Films that contain magnesium and their calculated mean nearest-neighbour distance and surface energy

For 10 films that contain magnesium, the table gives the mean nearest-neighbour distance and surface energy as obtained from PET-OMAD-S calculations carried out with UPET 0.3.1.

```
crystal         crystal structure    film  mean nearest-neighbour distance (Å)  surface energy (J/m²)
YMgRu(010)                   Cmcm   9.1 Å                                 2.77                    1.2
MgAl4(001)                   C2/m  18.7 Å                                 2.85                    1.2
BaMg2P2(11-20)              P-3m1   8.8 Å                                 2.66                    0.8
MgF2(001)                    Pa-3   7.5 Å                                 1.94                    0.9
MgPb3(11-20)                P-6m2   7.0 Å                                 3.09                    0.4
MgSiN2(010)                Pna2_1   9.7 Å                                 1.79                    2.1
LiMg2(10-10)                P-3m1   5.5 Å                                 2.99                    0.6
MgZnO2(110)                P4/mmm   6.4 Å                                 2.11                    0.8
CaMgC4(010)                    Cm   5.5 Å                                 1.59                    0.6
Mg2AsI(11-20)                 R3m  11.0 Å                                 2.59                    0.3
```

Between the mean nearest-neighbour distance and the surface energy there is no clear relation in this table.